Calculated change in volume per atom and density of states near the Fermi level are given below for 8 point defects in crystals that contain germanium. All values were obtained with PBE using VASP 6.6.1.

```
crystal      crystal structure                                           defect  change in volume (%)  DOS within 0.4 eV of the Fermi level (states/eV per atom)
Si3GeSn2                  P3m1                                          12.5% P                -3.192                                                        0.2
Hf4Co7Ge6                Im-3m                                           25% Nb                -1.031                                                        0.6
MoSiGe                    I4mm                                           20% Cu                -0.660                                                        0.4
Ta5Ge3                  I4/mcm                                         16.7% As                -0.148                                                        0.4
Ni3PtSi2Ge2               P4mm  12.5% Al, −1% biaxial strain in the (001) plane                 0.321                                                        0.3
Hf5Ge3                P6_3/mcm                                         16.7% Al                 0.801                                                        0.5
Si4Ge2SnC3                P3m1                                         8.33% Ga                 0.872                                                        0.1
Ni3PdSi2Ge2                 Pm                                           25% Bi                 6.382                                                        0.4
```

Hf4Co7Ge6 with 25% Nb has the highest density of states near the Fermi level in the table, at 0.6 states/eV per atom, while Si4Ge2SnC3 with 8.33% Ga has the lowest, at 0.1 states/eV per atom. Within this set, the density of states near the Fermi level and the change in volume per atom vary largely independently of each other. Averaged over the 5 crystals that contain silicon, the density of states near the Fermi level is 0.3 states/eV per atom, compared with 0.5 states/eV per atom for the others.